**Density, lattice parameter b and mean nearest-neighbour distance of crystals of space group C222 that contain oxygen from calculation**

In a series of SevenNet 0.13.0 calculations with SevenNet-l3i5, the density, lattice parameter b and mean nearest-neighbour distance were determined for 11 crystals of space group C222 that contain oxygen, and the table summarizes the outcome.

```
crystal    density (g/cm³)  b (Å)  mean nearest-neighbour distance (Å)
ZrHfGe2O8            5.859  10.25                                 1.95
Y2TaNbO8             5.287  11.20                                 2.03
ZrHfTi2O8            5.198  10.24                                 2.00
Ti3NbO8              4.132   9.70                                 1.97
Sn2CO6               3.777   9.06                                 1.64
Ge2CO6               3.481   8.57                                 1.55
HfV2O6               3.287  10.41                                 1.82
Si2SnO6              3.020   9.63                                 1.66
Zr2GeO6              2.808  10.28                                 1.85
Ti2SnO6              2.655  10.39                                 1.83
Si2CO6               2.561   8.16                                 1.49
```

Crystals with a larger mean nearest-neighbour distance tend to have a larger lattice parameter b as well, although the trend is not strict. Not all crystals follow the trend, as ZrHfTi2O8 and HfV2O6 show. The mean nearest-neighbour distance is larger for ZrHfTi2O8 (2.00 Å versus 1.82 Å), but the lattice parameter b of ZrHfTi2O8, 10.24 Å, is smaller than that of HfV2O6, 10.41 Å. Along the series Si2CO6 8.16 Å, Ge2CO6 8.57 Å, Sn2CO6 9.06 Å, in which a single element is replaced by the next heavier member of its group, the lattice parameter b rises at every step.